# Table of Debye temperature and shear modulus for crystals that contain titanium

Below are the Debye temperature and shear modulus of 12 crystals that contain titanium. Every value was computed with rigid-ion Morse using LAMMPS 22 Jul 2025. Some of these crystals exist only on paper, and calculations like these do not show which of them can be made.

```
crystal                    elastic Debye temperature (K)  shear modulus (GPa)
Mg2TiSn3O10 (Cm)                                   541.0                72.32
TiO2 (I4_1/amd)                                    673.2                80.16
Mg2ZrTi3O10 (Cm)                                   632.5                72.17
CaTiO3 (cubic perovskite)                          756.7               105.07
BaSr2ZrTi2O9 (P-3m1)                               573.8                90.79
Ti2SiGeO8 (Imm2)                                   846.3               137.50
TiSiO4 (Pmma)                                      510.7                33.11
Zr4Ti3SnO16 (Pmm2)                                 680.9               112.13
Ti2SiGeO8 (C2/m)                                   852.0               139.37
MgTiO3 (R3c)                                       788.0               103.71
TiCo2SnO6 (R3)                                     508.4                66.24
TiZn4SiO8 (F-43m)                                  603.6                84.66
```

The shear modulus is highest for Ti2SiGeO8 (C2/m) and lowest for TiSiO4, at 139.37 GPa and 33.11 GPa respectively. The Debye temperature and the shear modulus go roughly together in this table, in that a higher Debye temperature usually comes with a higher shear modulus. One exception is TiO2 against BaSr2ZrTi2O9: TiO2 has the higher Debye temperature (673.2 K against 573.8 K), yet its shear modulus is lower, at 80.16 GPa compared with 90.79 GPa.